## A table of band gaps for crystals of space group Pm

Collected here are the band gaps of 11 crystals of space group Pm, as obtained from PBE calculations in ABINIT 10.8.3. The crystal structures had been relaxed beforehand with PBEsol. Derived from the formula alone, the mean atomic mass is not a calculated result.

```
crystal         band gap (eV)  mean atomic mass (u)
ZrTi3Si4                 0.00                  43.4
Si2GeC                   0.00                  35.2
NbWSi3Ge                 0.00                  72.3
Ni2PdPtSi4               0.00                  66.4
Sc2TaVAl2As2             0.00                  65.7
Al3Ga3Sb2As2P2           0.66                  62.1
Y3GaN4                   1.22                  49.1
Si2Ge3SnN8               2.25                  36.1
Sc2Br3Cl3                2.40                  54.5
Y2Br3Cl3                 3.33                  65.5
La2Br3Cl3                3.45                  78.0
```

Each step of the series Sc2Br3Cl3 2.40 eV, Y2Br3Cl3 3.33 eV, La2Br3Cl3 3.45 eV, in which one element is exchanged for the next heavier member of its group, brings a rise in band gap. No clear relation between mean atomic mass and band gap appears in this table. The 3 crystals that contain chlorine have a mean band gap of 3.06 eV, the others one of 0.52 eV. Sc2TaVAl2As2 and Y2Br3Cl3 have nearly the same mean atomic mass, 65.7 u and 65.5 u, but clearly different band gap, 0.00 eV and 3.33 eV. Calculations with PBE usually underestimate band gaps relative to measured ones.